Computed density of states near the Fermi level and maximum atomic spin moment for a set of crystals that contain copper

For 17 crystals that contain copper, the density of states near the Fermi level and maximum atomic spin moment listed here were calculated with WC, using Quantum ESPRESSO. Prior to the calculations, PBEsol was used to relax the crystal structures.

```
crystal   structure  DOS within 0.2 eV of the Fermi level (states/eV per atom)  max. spin moment of an atom (μB)
GaCuO2         P3m1                                                      0.410                             0.109
TiNbCu3        I4mm                                                      0.609                             0.147
KVCuN2        P-4m2                                                      0.384                             0.685
CoCuPtRu       P4mm                                                      0.904                             0.695
CoCu5          R-3m                                                      0.959                             1.500
CoNiCu4        R-3m                                                      1.216                             1.517
CoCu2      fluorite                                                      1.778                             1.547
CoCu4Pt        R-3m                                                      1.152                             1.587
MnCuP         P-62m                                                      0.690                             1.637
Co2NiCu2       Immm                                                      0.930                             1.650
CoCu3          R-3m                                                      0.665                             1.654
CoCu2        I4/mmm                                                      0.829                             1.663
CoCu           R-3m                                                      0.955                             1.669
CoCu           Cmmm                                                      0.965                             1.682
Co2NiCu       P-6m2                                                      0.872                             1.725
CoNi2Cu2       R-3m                                                      0.951                             1.743
FeCuTeSe        R3m                                                      0.692                             2.604
```

Between GaCuO2 and FeCuTeSe lies the full spread in maximum atomic spin moment, from 0.109 μB to 2.604 μB. Across these crystals, the maximum atomic spin moment does not follow the density of states near the Fermi level in any evident way.